## Data memo: outward shift of the neighbours and maximum shift of a host atom of point defects in crystals that contain zinc

Scope: 6 point defects in crystals that contain zinc. Quantities: outward shift of the neighbours and maximum shift of a host atom. Method: PBEsol, run in the unnamed plane-wave code.

\begin{tabular}{lrrrr}
\hline
crystal & crystal structure & defect & mean outward shift of neighbours (Å) & max. shift of a host atom (Å) \\
\hline
CaZnO2 & P3m1 & Zn-on-Ca antisite (site 1 of 3), cell of 36 atoms & -0.2 & 0.264 \\
ZnCdHgTe3 & P3m1 & Cd-on-Zn antisite, −2.4\% biaxial strain in the (0001) plane, cell of 24 atoms & 0.1 & 0.164 \\
MgZnO2 & C2/m & Zn vacancy, cell of 47 atoms & 0.1 & 0.163 \\
ZnSe & R3m & Zn vacancy (site 2 of 4), cell of 31 atoms & -0.1 & 0.199 \\
MgZn4Te2Se3 & Cm & Se vacancy (next to 2 Mg and 2 Zn), cell of 29 atoms & -0.4 & 0.679 \\
Zn3AlInO6 & R3m & O vacancy (site 6 of 6), cell of 32 atoms & -0.1 & 0.253 \\
\hline
\end{tabular}

As a rule, the maximum shift of a host atom is smaller for the crystals whose outward shift of the neighbours is larger.